# Table of density and mean nearest-neighbour distance for crystals of space group P-6m2

We calculate the density and mean nearest-neighbour distance of 16 crystals of space group P-6m2 with LDA, using GPAW, and collect the results in the table below. Unlike the other values, the mean atomic mass follows directly from the formula.

| crystal | density (g/cm³) | mean atomic mass (u) | mean nearest-neighbour distance (Å) |
|---|---|---|---|
| BN | 2.4 | 12.4 | 1.44 |
| B2SbN | 3.8 | 39.3 | 1.90 |
| Y4AsPS3 | 4.4 | 62.0 | 2.68 |
| MgZnSe2 | 4.6 | 61.9 | 2.48 |
| Al2B2Sb3P | 4.9 | 59.0 | 2.43 |
| BaScGeH | 5.0 | 64.0 | 2.47 |
| Al3Rh | 5.1 | 46.0 | 2.59 |
| VReS4 | 6.4 | 60.9 | 2.34 |
| BaCuAs | 6.5 | 91.9 | 2.74 |
| BaHgBi | 9.0 | 182.3 | 3.16 |
| Co4Cu3Ag | 9.9 | 66.8 | 2.44 |
| Hf4AlGeC2 | 11.2 | 104.7 | 2.40 |
| TaMo2N3 | 11.6 | 69.1 | 2.16 |
| TaMoC2 | 11.9 | 75.2 | 2.18 |
| NiIrRu2 | 14.9 | 113.3 | 2.55 |
| Pd3Ir | 15.1 | 127.9 | 2.69 |

Of all crystals in the table, Pd3Ir has the highest density (15.1 g/cm³) and BN the lowest (2.4 g/cm³). As a rule, where the mean atomic mass is higher, the density is higher too. One departure is seen for Y4AsPS3, whose mean atomic mass of 62.0 u is higher than the 46.0 u of Al3Rh, while its density of 4.4 g/cm³ is lower than the 5.1 g/cm³ of Al3Rh. With a volume per atom of 23.384 Å³ against 14.864 Å³, Y4AsPS3 spreads its mass over more space than Al3Rh does. That is why it is less dense even with the heavier atoms. BaHgBi and TaMoC2 likewise go against it. With 182.3 u, BaHgBi has a higher mean atomic mass than TaMoC2 with 75.2 u, yet the density of BaHgBi (9.0 g/cm³) is lower than that of TaMoC2 (11.9 g/cm³). Although BaHgBi has the heavier atoms, it has the lower density. Its volume per atom of 33.571 Å³, against 10.484 Å³ for TaMoC2, more than makes up for the extra mass. The 3 crystals that contain boron have a mean density of 3.7 g/cm³, the others one of 8.9 g/cm³.

Expect slightly too small volumes from LDA, and therefore slightly too high densities.